Crystals of three elements: elastic constants C33

Below you will find 7 crystals of three elements, together with their elastic constants C33. These numbers were calculated using UPET and PET-OMat-S. Unlike the other columns, the mean atomic mass is simply worked out from the formula of each crystal.

```
crystal,structure,mean atomic mass (u),C33 (GPa)
Sc2InN3,P-3m1,41,344
Zr3Ti2Ge3,P6_3/mcm,73,233
Ti3NbMo4,P4/mmm,78,225
NiCuSn,P3m1,80,149
MnCoTe2,P-3m1,92,79
MnNi3Pt4,P4mm,126,222
PdPtTe4,P-3m1,135,54
```

The highest elastic constant C33 in this table is that of Sc2InN3, 344 GPa, while the lowest is that of PdPtTe4, 54 GPa. In most cases, a crystal whose elastic constant C33 is higher has a lower mean atomic mass. Compare MnNi3Pt4 with NiCuSn. Although MnNi3Pt4 has the higher elastic constant C33 of the two (222 GPa and 149 GPa), its mean atomic mass of 126 u is higher than the 80 u of NiCuSn. The elastic constant C33 of Ti3NbMo4 is 225 GPa, very close to the 222 GPa of MnNi3Pt4. Their mean atomic mass, on the other hand, is quite different, at 78 u and 126 u.